The following values of work function and density of states near the Fermi level were calculated for 10 films with (10-10) faces with optB88-vdW, using CP2K. All structures were relaxed with PBEsol before these calculations.

```
crystal,crystal structure,film,work function (eV),DOS within 0.2 eV of the Fermi level (states/eV per atom)
TiSe(10-10),NiAs type,11.6 Å,4.144,0.954
In(10-10),P6_3/mmc,11.4 Å,4.070,0.515
Zr3CN2(10-10),P-3m1,5.6 Å,3.820,0.523
ZrTa2C3(10-10),P-3m1,5.5 Å,4.883,0.537
Zr2HfN3(10-10),P-3m1,5.6 Å,4.010,0.506
ZrTaN2(10-10),P-3m1,5.2 Å,4.194,0.707
HfRe2(10-10),P6_3/mmc,9.0 Å,4.274,0.972
ZrHf2C3(10-10),P-3m1,11.3 Å,4.141,0.481
Zr2NbN3(10-10),P-3m1,5.5 Å,4.003,0.677
LiC6(10-10),P6/mmm,11.2 Å,5.840,0.270
```

The density of states near the Fermi level ranges from 0.270 states/eV per atom for LiC6(10-10) to 0.972 states/eV per atom for HfRe2(10-10). The density of states near the Fermi level and the work function show no clear relation in this table. Crystals that contain carbon, 4 in number, average a density of states near the Fermi level of 0.453 states/eV per atom. The rest average 0.722 states/eV per atom.